## Values of minimum direct gap and electron affinity in films that contain hafnium

The minimum direct gap and electron affinity in this table rest on calculations with r2SCAN in VASP and cover 8 films that contain hafnium. Before these calculations, a relaxation with PBEsol fixed the crystal structures.

```
crystal          crystal structure                     film  minimum direct gap (eV)  electron affinity (eV)
HfO2(100)                 P4_2/nmc                    5.3 Å                    3.014                     1.8
Zr3Hf2O10(001)                   –   8 Å, Hf at the surface                    3.798                     1.8
Zr4HfO10(101)                 I4/m                    8.5 Å                    4.502                     2.2
HfTeO(11-20)                  P3m1                    5.3 Å                    1.472                     4.2
Hf2Ti2SeO7(100)                  –   8 Å, Se at the surface                    2.996                     4.3
Hf3Se2O4(100)                    –   8 Å, Se at the surface                    1.146                     4.8
Hf5Se2O8(100)                    –  12 Å, Se at the surface                    0.704                     4.9
HfSnS4(110)                   Imma                   10.2 Å                    1.413                     5.1
```

The minimum direct gap ranges from 0.704 eV for Hf5Se2O8(100) to 4.502 eV for Zr4HfO10(101). In most pairs of crystals, the one with the larger electron affinity has the smaller minimum direct gap. Zr4HfO10(101) runs against this trend. Its electron affinity is larger than that of HfO2(100) (2.2 eV against 1.8 eV), yet its minimum direct gap is larger (4.502 eV against 3.014 eV).